**Band gaps of crystals of space group Fm-3m**

This entry holds the band gaps of 6 crystals of space group Fm-3m, as calculated with PBE+U in VASP. Before these calculations, all structures were relaxed with PBEsol. The mean atomic mass is not a calculated result. It follows directly from the formula.

| crystal | band gap (eV) | mean atomic mass (u) |
|---|---|---|
| Cs2YCuCl6 | 3.59 | 63.10 |
| TiSnPb2O6 | 2.65 | 67.70 |
| Cs2AlCuCl6 | 1.85 | 56.90 |
| Cs2CuBiCl6 | 1.56 | 75.10 |
| Ba2NbFeO6 | 1.55 | 51.94 |
| Cs2InCuCl6 | 0.49 | 65.69 |

- Knowing the band gap of a crystal here says little about its mean atomic mass.
- The band gap hardly separates Cs2CuBiCl6 (1.56 eV) from Ba2NbFeO6 (1.55 eV), while the mean atomic mass does: 75.10 u compared with 51.94 u.
- Cs2YCuCl6 has the largest band gap here, at 3.59 eV, and Cs2InCuCl6 the smallest, at 0.49 eV.